**Computed Fermi velocity, lattice parameter a and transverse speed of sound of crystals with the rock-salt structure**

The values in the table were obtained from PBE calculations in CP2K and cover the Fermi velocity, lattice parameter a and transverse speed of sound of 13 crystals with the rock-salt structure.

```
crystal  mean Fermi velocity (×10⁵ m/s)  a (Å)  transverse speed of sound (km/s)
TiC                               5.667  4.336                               6.1
VC                                4.654  4.155                               6.1
ScC                               5.690  4.678                               4.5
MnS                               4.782  5.153                               3.1
ScSe                              6.348  5.479                               2.8
InC                               7.670  4.849                               2.8
NbGe                              4.751  5.276                               2.6
YSe                               8.423  5.769                               2.3
LuS                               9.250  5.377                               2.3
HfGe                              4.829  5.441                               2.2
CdSe                              4.098  5.766                               2.1
LaBi                              6.216  6.670                               1.9
InS                               7.501  5.699                               1.6
```

On the whole, the transverse speed of sound was lower where the lattice parameter a was larger, although the tendency was not strict. ScSe did not follow this tendency. Its lattice parameter a was larger than that of LuS (5.479 Å against 5.377 Å), yet its transverse speed of sound was higher, at 2.8 km/s against 2.3 km/s. A further deviation appeared when YSe was compared with InS. The transverse speed of sound of YSe came out higher (2.3 km/s against 1.6 km/s), although YSe had the larger lattice parameter a (5.769 Å against 5.699 Å). A mean transverse speed of sound of 4.9 km/s was found for the 4 crystals that contain carbon, and one of 2.3 km/s for all others.